The values in the table were not taken from experiment but calculated with PBEsol in VASP: they gave the minimum direct gap and electron affinity of 15 films that contain nitrogen.

```
crystal              crystal structure                     film  minimum direct gap (eV)  electron affinity (eV)
Sc2Al3N5(001)                        –  10 Å, Sc at the surface                    0.298                   2.200
Ga2In2AsP2N(11-20)                   –    8 Å, N at the surface                    0.957                   4.270
ScAlInN3(11-20)                   P3m1                    6.2 Å                    0.320                   4.167
Al5Ga2In3N10(11-20)                  –   8 Å, Ga at the surface                    1.293                   4.349
YSc3InN5(010)                     Imm2                    4.6 Å                    1.008                   2.764
Ta2VN5(001)                          –   10 Å, V at the surface                    0.970                   4.612
GaBSbN(11-20)                     P3m1                    3.4 Å                    1.432                   3.326
In2PN(100)                      Pmn2_1                    7.6 Å                    0.917                   4.432
Sc4AlN5(110)                    I4/mmm                    8.8 Å                    0.309                   3.281
ScGaN2(001)                      Fd-3m                    4.4 Å                    1.905                   2.669
Ca2BrN(11-20)                     R-3m                    7.3 Å                    1.325                   1.813
YScN2(010)                        C2/m                    5.0 Å                    0.319                   2.912
Mg2HgSi3N6(110)                      –  10 Å, Hg at the surface                    2.317                   3.552
Y2Sc2InN5(110)                    I4mm                    4.7 Å                    0.626                   2.580
Na2LiN3O6(010)                    Imm2                   10.3 Å                    2.435                   2.901
```

In this set, the electron affinity ranged from 1.813 eV for Ca2BrN(11-20) to 4.612 eV for Ta2VN5(001). The minimum direct gap did not follow the electron affinity in any clear way here. The crystals YScN2(010) and Na2LiN3O6(010) had nearly the same electron affinity, 2.912 eV and 2.901 eV, but clearly different minimum direct gaps, 0.319 eV and 2.435 eV.